Below, 8 single layers are compared by their electron affinity, ionisation energy and band gap, each calculated with PBEsol as implemented in VASP. The crystal structures had been relaxed beforehand with PBE.

```
crystal,electron affinity (eV),ionisation energy (eV),band gap (eV)
TlI,2.73,5.4,2.680
WMoTe4,3.80,4.9,1.070
WMoSe4,3.82,5.3,1.466
InTe,3.93,5.1,1.151
Al2SeS,4.05,6.0,1.954
WMoS4,4.15,5.9,1.713
WMoO4,5.51,6.6,1.059
ZrMoS4,6.22,6.2,0.000
```

There is a general trend for the electron affinity to be larger where the ionisation energy is higher. TlI does not fit this tendency: its ionisation energy is higher than that of InTe (5.4 eV against 5.1 eV), yet its electron affinity is smaller (2.73 eV against 3.93 eV). The ionisation energy spans from 4.9 eV for WMoTe4 up to 6.6 eV for WMoO4.